### Data memo: formation energy and density of states near the Fermi level of crystals of space group I-4

Scope: 6 crystals of space group I-4. Quantities: formation energy and density of states near the Fermi level. Method: PBE, run in SIESTA 5.4.2. The mean atomic mass is given for reference. It comes from the formula, not from the calculations.

\begin{tabular}{lrrr}
\hline
crystal & formation energy (eV/atom) & mean atomic mass (u) & DOS within 0.2 eV of the Fermi level (states/eV per atom) \\
\hline
AlGaHg2S4 & -0.4636 & 78.27 & 0.6 \\
Hf2ZnGeP4 & -0.3171 & 77.36 & 0.3 \\
MgSi2GeP4 & -0.1554 & 34.63 & 0.2 \\
ZnSi2GeP4 & -0.0596 & 39.76 & 0.2 \\
MgSi2GeAs4 & -0.0567 & 56.60 & 0.2 \\
ZnGeSn2P4 & 0.0497 & 62.42 & 0.5 \\
\hline
\end{tabular}

Most crystals with a higher density of states near the Fermi level also show a higher mean atomic mass. ZnGeSn2P4 departs from the tendency relative to Hf2ZnGeP4: a higher density of states near the Fermi level (0.5 states/eV per atom against 0.3 states/eV per atom) with a lower mean atomic mass (62.42 u against 77.36 u).